Band gaps of crystals of space group C2/m

For 15 crystals of space group C2/m, the table gives the band gaps, as calculated with GLLB-SC in GPAW. Structures: relaxed with PBE before these calculations. The column of mean atomic mass is derived from the formula alone.

| crystal | band gap (eV) | mean atomic mass (u) |
|---|---|---|
| TiSi3O8 | 3.9 | 22 |
| Ti3SiO8 | 3.4 | 25 |
| ZrSi3O8 | 6.1 | 25 |
| CaV2O6 | 4.4 | 26 |
| HfSi3O8 | 6.5 | 33 |
| MgTiCu2O4 | 2.5 | 33 |
| Si4Ge | 1.0 | 37 |
| Y2Sc3N5 | 1.4 | 38 |
| SiSn3O8 | 3.0 | 43 |
| ZnSnO3 | 2.6 | 46 |
| Mg3SnPb2Se6 | 1.4 | 90 |
| ZnPtSe2 | 0.6 | 105 |
| Pb4TeS3 | 1.3 | 132 |
| Pb5Te2Se3 | 1.2 | 153 |
| Pb6Te5Se | 1.5 | 163 |

Mean atomic mass and band gap mostly run opposite: a higher mean atomic mass usually means a smaller band gap. This does not hold for Pb6Te5Se and Si4Ge. The mean atomic mass of Pb6Te5Se, 163 u, exceeds the 37 u of Si4Ge, but the band gap of Pb6Te5Se is larger: 1.5 eV against 1.0 eV. HfSi3O8 has the largest band gap in the table, 6.5 eV, and ZnPtSe2 the smallest, 0.6 eV. The band gap rises step by step along TiSi3O8 3.9 eV, ZrSi3O8 6.1 eV, HfSi3O8 6.5 eV, where one element is replaced by the next in its group. The 8 crystals that contain oxygen have a mean band gap of 4.0 eV, the others one of 1.2 eV.